### Computed minimum optical phonon frequency, maximum zone-centre phonon frequency without LO shift and minimum direct gap for crystals that contain oxygen

The minimum optical phonon frequency, maximum zone-centre phonon frequency without LO shift and minimum direct gap of 8 crystals that contain oxygen were computed at the PBEsol+U level with SIESTA. The table below gives the results. Unlike the other columns, the mean atomic mass came from the formula rather than from the calculations.

| crystal | min. optical phonon at Γ (cm⁻¹) | mean atomic mass (u) | max. phonon at Γ, no LO shift (cm⁻¹) | minimum direct gap (eV) |
|---|---|---|---|---|
| SnO2 (rutile) | 47.0 | 50.24 | 722.64 | 0.3 |
| GaIn2Cu3O6 (P-3m1) | 25.9 | 48.83 | 718.61 | 1.2 |
| GaInCu2O4 (P-3m1) | 28.8 | 46.95 | 714.66 | 1.4 |
| ScIn2Cu3O6 (P-3m1) | 23.4 | 46.77 | 719.08 | 1.2 |
| GeO2 (rutile) | 97.3 | 34.88 | 803.66 | 0.9 |
| Li2MoSnO6 (R-3) | 157.1 | 32.45 | 822.51 | 2.5 |
| MgTiO3 (R3m) | -111.6 | 24.03 | 703.74 | 3.1 |
| SiO2 (rutile) | 198.2 | 20.03 | 931.31 | 5.1 |

- A higher minimum optical phonon frequency tended to go with a higher maximum zone-centre phonon frequency without LO shift.
- GaInCu2O4 and ScIn2Cu3O6 went against this tendency. GaInCu2O4 had the higher minimum optical phonon frequency (28.8 cm⁻¹ against 23.4 cm⁻¹), yet its maximum zone-centre phonon frequency without LO shift (714.66 cm⁻¹) was lower than that of ScIn2Cu3O6 (719.08 cm⁻¹).
- SiO2 had the highest maximum zone-centre phonon frequency without LO shift, at 931.31 cm⁻¹, and MgTiO3 the lowest, at 703.74 cm⁻¹.

The table gave phonon frequencies in which negative values represented imaginary modes. These modes indicated an unstable structure in the form considered. Calculations of this kind left open whether all these crystals can be made. Several of them are known only as computed structures.